10 crystals that contain gold with their elastic constant C13, elastic constant C33 and density, calculated with PET-OMAD-S in UPET.

```
crystal             C13 (GPa)  C33 (GPa)  density (g/cm³)
AuBiS2 (P3m1)              39       74.1              7.5
InAu2 (P6_3/mmc)           82      165.2             15.1
Au5Sb (R32)               124      157.8             16.9
Au4BN2Cl (P4/mmm)          98      162.2             11.6
Li4Au (R-3m)               11       47.4              4.3
In3Au2Sn (R3m)             60       83.7             10.0
Cu3Au3Sn5Bi (P3m1)         60      144.2             10.5
AuBS2 (I-42d)              88      149.6              7.2
SrAuGe3 (I4mm)             55       97.8              7.9
MgZnAu6 (P4/mmm)          125      168.3             16.0
```

Crystals with a higher elastic constant C33 mostly have a higher elastic constant C13. Against the trend, InAu2 has a higher elastic constant C33 than Au5Sb, 165.2 GPa against 157.8 GPa, while its elastic constant C13 of 82 GPa is lower than the 124 GPa of Au5Sb. Of all entries, MgZnAu6 has the highest elastic constant C33 and Li4Au the lowest elastic constant C33, with 168.3 GPa and 47.4 GPa.